Calculated lattice parameters c (method PBEsol+U, code VASP) are tabulated for 9 crystals with the wurtzite structure. The mean atomic mass follows directly from the composition and is not a calculated quantity.

```
crystal   c (Å)  mean atomic mass (u)
MgO      5.0129                  20.2
ZnO      5.1158                  40.7
CdO      5.6861                  64.2
CuCl     6.1483                  49.5
LiCl     6.1736                  21.2
AgCl     6.6675                  71.7
CdS      6.7244                  72.2
HgS      6.7935                 116.3
AuCl     8.1593                 116.2
```

In the table, MgO has the smallest lattice parameter c, 5.0129 Å, and AuCl the largest, 8.1593 Å. Across the table, lattice parameter c and mean atomic mass largely rise together. LiCl and CdO do not follow this: LiCl has the larger lattice parameter c (6.1736 Å against 5.6861 Å), but its mean atomic mass is lower (21.2 u against 64.2 u). The mean lattice parameter c is 5.2716 Å for the 3 crystals that contain oxygen and 6.7778 Å for all others.